**Calculated mean nearest-neighbour distance and net spin moment per atom of films with (001) faces**

Calculated mean nearest-neighbour distance and net spin moment per atom are given for 17 films with (001) faces. The calculations used PBE and were run in GPAW 26.7.0.

```
crystal          crystal structure                     film  mean nearest-neighbour distance (Å)  net moment per atom (μB)
Co(001)                        fcc                    8.8 Å                               2.4583                     1.736
Ni2AgAu2(001)                    –   7 Å, Ni at the surface                               2.5602                     0.208
CrGeTe2(001)                  Pnnm                    8.2 Å                               2.7554                     1.000
MnP(001)                         –    9 Å, P at the surface                               2.2816                     0.908
Ti4TaAl8(001)                    –   8 Å, Ti at the surface                               2.7062                     0.276
Fe2CoNi(001)                  Cmcm                    6.2 Å                               2.4217                     2.046
FeMo2As3(001)                    –  10 Å, Fe at the surface                               2.4525                     0.405
Co2Ir(001)                    C2/c                   10.4 Å                               2.5248                     1.286
Cr3SbP2(001)                     –   9 Å, Sb at the surface                               2.3728                     0.480
CoCu2(001)                  I4/mmm                   11.2 Å                               2.4971                     0.556
Co4Ir(001)                    C2/m                   10.7 Å                               2.4663                     1.504
Fe2CuAuBi2(001)              P-4m2                    7.6 Å                               2.7035                     0.902
Fe4Ni(001)                       –   7 Å, Fe at the surface                               2.4513                     2.390
VO2(001)                    rutile                    5.7 Å                               1.7849                     0.333
Fe(001)                        bcc                    5.7 Å                               2.4510                     2.734
NiWO4(001)                    P2/c                    5.0 Å                               1.8084                     0.333
Fe2SiGe(001)                  P2_1                   13.8 Å                               2.3319                     0.691
```

In these data the net spin moment per atom is not a useful indicator of the mean nearest-neighbour distance.